### Crystals of space group Pm that contain tellurium: volume per atom, density, band gap and lattice parameter b

Calculated values (r2SCAN, the unnamed code) of the volume per atom, density, band gap and lattice parameter b for 11 crystals of space group Pm that contain tellurium follow.

\begin{tabular}{lrrrr}
\hline
crystal & volume per atom (Å³) & density (g/cm³) & band gap (eV) & b (Å) \\
\hline
PdPt3TeO3 & 15.842 & 11.4 & 0.0 & 3.32 \\
MgCd2Te3 & 34.775 & 5.0 & 1.7 & 4.62 \\
Sb4Te4SeS & 32.648 & 5.6 & 0.5 & 4.20 \\
Zn2Cd2TeS3 & 24.550 & 4.9 & 1.2 & 4.11 \\
Mg4Te3Se & 31.780 & 3.7 & 2.7 & 4.48 \\
Li2YSbTe3Se & 27.786 & 5.1 & 1.1 & 4.23 \\
Mg2Cd2TeS3 & 26.404 & 3.9 & 1.7 & 4.23 \\
PdPt3TeS3 & 20.584 & 9.2 & 0.2 & 3.61 \\
Cd4Te3Se & 33.587 & 5.6 & 0.9 & 4.56 \\
SnPb3Te2Se2 & 32.560 & 7.4 & 0.6 & 4.46 \\
Zn4Te3Se & 27.074 & 5.5 & 1.3 & 4.24 \\
\hline
\end{tabular}

Lattice parameter b ranges from 3.32 Å for PdPt3TeO3 to 4.62 Å for MgCd2Te3. Lattice parameter b and volume per atom tend to rise together in this table. Zn4Te3Se and Sb4Te4SeS do not fit. The lattice parameter b is larger for Zn4Te3Se (4.24 Å against 4.20 Å), while the volume per atom of Zn4Te3Se is smaller (27.074 Å³ against 32.648 Å³). Averaged over the 6 crystals that contain selenium, the lattice parameter b is 4.36 Å. For the remaining crystals it is 3.98 Å.